Below are 7 selenium vacancies in crystals that contain sulfur. For each one, the table shows the outward shift of the neighbours and maximum shift of a host atom that come out of our r2SCAN+D3(BJ) calculations in the unnamed code.

| crystal | crystal structure | defect | mean outward shift of neighbours (Å) | max. shift of a host atom (Å) |
|---|---|---|---|---|
| Nb2SeS3 | P3m1 | Se vacancy (site 2 of 2), cell of 35 atoms | 0.188 | 0.60 |
| TaPt3Se4S4 | P3m1 | Se vacancy (site 4 of 4), cell of 35 atoms | -0.020 | 0.13 |
| Hf3Se5S | Cm | Se vacancy (site 2 of 5), cell of 26 atoms | 0.308 | 0.31 |
| Pt3SnSe6S2 | P3m1 | Se vacancy (site 5 of 6), cell of 35 atoms | -0.013 | 0.09 |
| MoSeS | P-6m2 | Se vacancy, cell of 23 atoms | -0.050 | 0.06 |
| Zr2TiSe4S2 | P3m1 | Se vacancy (site 2 of 4), cell of 35 atoms | 0.041 | 0.04 |
| Ti2SeS3 | P3m1 | Se vacancy, cell of 23 atoms | 0.135 | 0.14 |

The maximum shift of a host atom runs from 0.04 Å for the Se vacancy in Zr2TiSe4S2 up to 0.60 Å for the Se vacancy in Nb2SeS3. If we compare any two crystals, the one with the larger outward shift of the neighbours most often has the larger maximum shift of a host atom as well. Take the Se vacancy in Zr2TiSe4S2 and the Se vacancy in TaPt3Se4S4. The outward shift of the neighbours of the Se vacancy in Zr2TiSe4S2 is larger, 0.041 Å against -0.020 Å, but its maximum shift of a host atom, 0.04 Å, is smaller than that of the Se vacancy in TaPt3Se4S4, 0.13 Å.